The volume per atom and minimum optical phonon frequency shown below were computed for 19 crystals of space group P4mm using PET-OMAD-S in UPET 0.3.1.

```
crystal       volume per atom (Å³)  min. optical phonon at Γ (cm⁻¹)
CaSc2Sn2                    33.642                             78.4
BaZrAg2Sb4                  25.261                             45.6
BaHfAg2Sb4                  25.163                             40.7
BaTiAg2Sb4                  24.764                             33.3
Ca2LaPC                     24.503                             76.1
SrHfSb2S2                   23.741                            -91.6
BaCu2AsP                    23.200                             28.5
KTi2PC                      21.511                             80.7
Hf2Si2PCl                   16.518                             99.8
MoTeO6                      14.303                           -156.7
TiCuIrW                     14.270                            155.3
TiCuRhW                     14.086                            160.2
HfPbO3                      14.040                            -54.3
ReMoO6                      13.392                             48.7
CrWO6                       13.165                           -149.9
Al7Cu3Ir2Ru2                13.066                             51.3
Hf3WCN3                     11.219                             67.4
CoAsO3                      10.386                           -260.8
ScAl2InN4                   10.272                             14.0
```

Knowing the minimum optical phonon frequency of a crystal in this set says little about its volume per atom. Down the group, the series BaTiAg2Sb4 33.3 cm⁻¹, BaZrAg2Sb4 45.6 cm⁻¹, BaHfAg2Sb4 40.7 cm⁻¹ gives a minimum optical phonon frequency that changes direction along the way. Some of the phonon frequencies listed in the table are negative. By the usual convention these are imaginary frequencies, and their presence shows that the structure, as given, is not stable.